Computed Debye temperature and estimated Vickers hardness for crystals that contain aluminium

Calculations with PET-OMat-S, carried out in UPET, provide the Debye temperature and estimated Vickers hardness of the 11 crystals that contain aluminium listed in the table below.

```
crystal               elastic Debye temperature (K)  estimated Vickers hardness (GPa)
Al3GaInSb5 (Pm)                               243.3                              3.75
Al5Ga3In2Sb10 (Pm)                            240.4                              3.76
AlGaIn3As4P (Cm)                              279.2                              4.62
Al3GaIn2SbAs5 (Cm)                            292.3                              4.79
AlGa2In3As3P3 (P31m)                          298.8                              4.81
Al5Ga2InAs6P2 (Pm)                            361.7                              5.89
GaAlAs2 (Pmn2_1)                              347.4                              5.96
AlGa5As5P (Pm)                                339.8                              6.06
Al2Ga3As4P (Cm)                               357.9                              6.14
Al7As5P2 (R3m)                                415.8                              6.25
Al5GaAsPN4 (P3)                               613.8                             10.93
```

The highest Debye temperature in the table belongs to Al5GaAsPN4, at 613.8 K, while the lowest is that of Al5Ga3In2Sb10, at 240.4 K. In most cases, a higher estimated Vickers hardness is accompanied by a higher Debye temperature. The tendency does not hold for AlGa5As5P and Al5Ga2InAs6P2. The estimated Vickers hardness is 6.06 GPa for AlGa5As5P and 5.89 GPa for Al5Ga2InAs6P2, but the Debye temperature of AlGa5As5P, 339.8 K, is lower than the 361.7 K of Al5Ga2InAs6P2.